### Crystals of space group I-42m: formation energy, mean nearest-neighbour distance and density

Calculations with r2SCAN in the unnamed plane-wave code supply the formation energy, mean nearest-neighbour distance and density of the 12 crystals of space group I-42m shown below. Unlike the other columns, the mean atomic mass requires no calculation, being fixed by the formula.

| crystal | formation energy (eV/atom) | mean nearest-neighbour distance (Å) | mean atomic mass (u) | density (g/cm³) |
|---|---|---|---|---|
| Zr3HfIn6Au6 | −0.3850 | 3.01 | 145.18 | 12.055 |
| Cu2HgGeTe4 | −0.1477 | 2.61 | 113.84 | 6.591 |
| Zn2AlAuTe4 | −0.4563 | 2.65 | 108.14 | 6.132 |
| ZrHf2SnSe8 | −1.0463 | 2.62 | 99.89 | 6.844 |
| Cu2HgSiSe4 | −0.3545 | 2.38 | 83.96 | 6.192 |
| TiFeCu2Se4 | −0.5842 | 2.42 | 68.34 | 5.173 |
| ZnGa2SnN4 | −0.3484 | 1.98 | 47.45 | 6.368 |
| ZnGa2GeN4 | −0.4884 | 1.91 | 41.69 | 6.102 |
| ZnGa2SiN4 | −0.7990 | 1.84 | 36.12 | 5.562 |
| KMg2GaS4 | −1.3791 | 2.42 | 35.71 | 2.554 |
| LaAl2FeO6 | −2.8535 | 1.96 | 34.47 | 5.689 |
| BeAl2SiN4 | −1.4666 | 1.79 | 18.39 | 3.247 |

The formation energy generally increases with the mean atomic mass. Where the mean atomic mass is higher, the formation energy is for the most part higher too. An exception is found in Zn2AlAuTe4 and ZnGa2SnN4. The mean atomic mass of Zn2AlAuTe4 is higher (108.14 u against 47.45 u), but its formation energy, at −0.4563 eV/atom, is lower than that of ZnGa2SnN4, at −0.3484 eV/atom. A mean formation energy of −1.5921 eV/atom is found for the 3 crystals that contain aluminium, and one of −0.6147 eV/atom for all other crystals in the table.